**Table of band gaps for crystals that contain zinc**

Calculations with r2SCAN+D3(BJ) in VASP 6.6.1 give the band gaps of the 8 crystals that contain zinc shown in the table. Before the calculations, each structure was relaxed using PBEsol. Note on the columns: the mean atomic mass is obtained from the formula, not from the calculations.

| crystal | band gap (eV) | mean atomic mass (u) |
|---|---|---|
| Zn2HgSn (F-43m) | 0.000 | 112.52 |
| ZnCd5BiAsP2 (Amm2) | 0.000 | 97.33 |
| EuZnGe (Immm) | 0.000 | 96.66 |
| ZnCu5BiAsP2 (Amm2) | 0.000 | 72.90 |
| ZnCdO2 (P-4m2) | 0.360 | 52.45 |
| ZnCd5Se4S2 (P3m1) | 1.177 | 83.95 |
| ZnCdSe2 (R3m) | 1.242 | 83.93 |
| ZnN2O6 (Pa-3) | 3.837 | 21.04 |

A larger band gap mostly goes with a lower mean atomic mass in this table. An exception: ZnCd5Se4S2 has a larger band gap than ZnCu5BiAsP2 (1.177 eV and 0.000 eV), but the mean atomic mass of ZnCd5Se4S2, 83.95 u, is higher than that of ZnCu5BiAsP2, 72.90 u.